# Calculated band gap, mean nearest-neighbour distance and energy above the bulk for sheets that contain antimony

The table lists band gap, mean nearest-neighbour distance and energy above the bulk for 12 sheets that contain antimony, all calculated with PBE+D3(BJ) in GPAW.

| crystal | form | band gap (eV) | mean nearest-neighbour distance (Å) | energy above the bulk (J/m²) |
|---|---|---|---|---|
| BiSbBr6 | single layer | 2.571 | 2.84 | 0.17 |
| Sb2I3Cl3 | single layer | 2.435 | 2.82 | 0.19 |
| SbI3 | 3 layers | 2.053 | 3.02 | 0.22 |
| SrSbSe3 | 2 layers | 1.321 | 2.64 | 0.27 |
| YBi2SbS6 | single layer | 1.125 | 2.67 | 0.33 |
| BiSb7Te12 | single layer | 0.797 | 3.01 | 0.47 |
| SbAsTe2S | 2 layers | 0.648 | 2.82 | 0.46 |
| SbAsTe2Se | 3 layers | 0.449 | 2.88 | 0.47 |
| Sb4AsTe4Br | 2 layers | 0.319 | 2.91 | 0.44 |
| InSb3Te5Se | single layer | 0.284 | 2.94 | 0.46 |
| In2BiSb | single layer | 0.000 | 2.98 | 0.85 |
| VSbSe4 | 2 layers | 0.000 | 2.52 | 0.50 |

In most pairs of crystals, the one with the higher energy above the bulk had the smaller band gap. Against this tendency, BiSb7Te12 had a higher energy above the bulk than Sb4AsTe4Br (0.47 J/m² and 0.44 J/m²) but a larger band gap (0.797 eV and 0.319 eV).